Collected here are the elastic constant C33, minimum optical phonon frequency, shear modulus and band gap of 8 crystals that contain oxygen. None of the values is taken from experiment, since each was obtained in a PBE calculation with CP2K 2026.2.

```
crystal            C33 (GPa)  min. optical phonon at Γ (cm⁻¹)  shear modulus (GPa)  band gap (eV)
Li6MoO6 (R-3)            146                            149.8                   47          2.469
HfGeO4 (I-4m2)           232                            131.3                   55          2.608
ScInO3 (R3)              166                            116.5                   62          2.792
PbSbPO6 (P312)           127                             76.5                   50          2.036
CdO (wurtzite)           103                             56.8                   18          0.000
CdO (P4_2/mnm)           135                             32.9                   17          0.000
LaLuO3 (P6_3/mmc)        195                            -68.7                   59          3.199
BaPbO2 (P4/mmm)          143                           -213.0                   40          0.669
```

The shear modulus and the band gap broadly rise together: crystals whose shear modulus is higher usually also have a larger band gap. One pair that departs from this trend is ScInO3 and LaLuO3. Although the shear modulus of ScInO3 is higher (62 GPa compared with 59 GPa), its band gap of 2.792 eV is smaller than the 3.199 eV found for LaLuO3. The shear modulus of ScInO3, 62 GPa, is the highest in the set, whereas that of CdO (P4_2/mnm), 17 GPa, is the lowest.

For the phonon frequencies tabulated below, a negative sign marks an imaginary frequency. Such a frequency signals that the structure, in the form used for the calculation, is not stable.